The table below lists the Debye temperature and elastic constant C33 of 11 crystals of two elements. All values were calculated with PBEsol in CP2K 2026.2.

```
crystal           elastic Debye temperature (K)  C33 (GPa)
TaN (P-62m)                                 549        710
RhRu3 (P-6m2)                               538        657
HfN (NiAs type)                             526        589
PdPt (P4/mmm)                               290        316
PtSb (NiAs type)                            211        262
Lu2O3 (P-3m1)                               310        199
La2O3 (P-3m1)                               338        137
SiGe9 (I-4m2)                               350        108
InAs (wurtzite)                             230        106
RbN3 (R-3m)                                 155         36
SrIn2 (P6/mmm)                              205         29
```

The Debye temperature and the elastic constant C33 tend to go together here. Where the Debye temperature is higher, the elastic constant C33 is mostly higher as well. SiGe9 and PdPt show an exception. The Debye temperature is higher for SiGe9 (350 K, against 290 K for PdPt), yet the elastic constant C33 of SiGe9 is lower: 108 GPa against 316 GPa. La2O3 and PtSb likewise go against the tendency. Of the two, La2O3 has the higher Debye temperature (338 K, compared with 211 K for PtSb), and still its elastic constant C33 of 137 GPa is lower than the 262 GPa of PtSb.